We have now calculated the effective electron mass and band gap for 11 crystals that contain indium, using LDA in SIESTA, and the results are collected in the table. The mean atomic mass is not a calculated result. It follows directly from the formula.

| crystal | electron mass (mₑ) | band gap (eV) | mean atomic mass (u) |
|---|---|---|---|
| Al2In3BAs6 (Cm) | 0.042 | 0.313 | 71.6 |
| Al3In3As5P (P3m1) | 0.062 | 0.661 | 69.2 |
| In2CdTe4 (I-4) | 0.073 | 0.698 | 121.8 |
| AlGaIn2P4 (R3m) | 0.105 | 0.837 | 56.3 |
| AlIn2N3 (I-4m2) | 0.112 | 0.734 | 49.8 |
| AlGa2In2N5 (R3m) | 0.251 | 0.813 | 46.6 |
| YSc2InN4 (P1) | 0.267 | 0.628 | 43.7 |
| ZnIn2SiO6 (I4/m) | 0.272 | 0.844 | 41.9 |
| MgAlInO4 (R3m) | 0.316 | 2.698 | 32.9 |
| Al3InSe4 (Cm) | 0.378 | 1.019 | 64.0 |
| KIn2Cl3 (Immm) | 0.473 | 1.865 | 62.5 |

At the top end of the band gap column is MgAlInO4 (2.698 eV), and at the bottom end is Al2In3BAs6 (0.313 eV). As a rough rule here, the larger the band gap, the larger the effective electron mass. A case that breaks the pattern is AlGaIn2P4 next to YSc2InN4. Its band gap is larger, 0.837 eV compared with 0.628 eV, and still its effective electron mass is smaller, 0.105 mₑ compared with 0.267 mₑ.